### Films with (100) faces: density of states near the Fermi level, work function and net spin moment per atom

For 11 films with (100) faces, the density of states near the Fermi level, work function and net spin moment per atom below were calculated with PBE in GPAW.

| crystal | crystal structure | film | DOS within 0.2 eV of the Fermi level (states/eV per atom) | work function (eV) | net moment per atom (μB) |
|---|---|---|---|---|---|
| Ni5Ag2(100) | C2/m | 5.1 Å | 1.201 | 4.57 | 0.46 |
| VO2(100) | rutile | 4.6 Å | 0.419 | 5.54 | 0.33 |
| AlCo(100) | – | 8 Å, Al at the surface | 0.996 | 4.34 | 0.31 |
| NbMnGe4(100) | C2/m | 8.4 Å | 0.677 | 4.45 | 0.37 |
| Co3Ni2RhIr2(100) | – | 10 Å, Rh at the surface | 1.305 | 4.78 | 1.06 |
| CaTiBePb2(100) | P4/nmm | 6.7 Å | 0.556 | 3.77 | 0.07 |
| FeRh2Sb(100) | I4/mmm | 4.0 Å | 1.166 | 4.51 | 0.91 |
| FeNi3(100) | I4/mmm | 7.1 Å | 1.117 | 4.69 | 1.24 |
| Co2NiIr(100) | – | 10 Å, Co at the surface | 1.278 | 4.68 | 1.14 |
| Co2MoB4(100) | Immm | 4.5 Å | 0.673 | 5.15 | 0.18 |
| Ni4Pt3(100) | C2/m | 16.0 Å | 1.584 | 5.20 | 0.58 |

Where the density of states near the Fermi level is higher, the net spin moment per atom tends to be larger as well. Ni4Pt3(100) and FeNi3(100) go against it. Although the density of states near the Fermi level of Ni4Pt3(100) (1.584 states/eV per atom) is higher than that of FeNi3(100) (1.117 states/eV per atom), its net spin moment per atom (0.58 μB) is smaller than the 1.24 μB of FeNi3(100). The mean net spin moment per atom is 0.90 μB among the 5 crystals that contain nickel and 0.36 μB among the rest.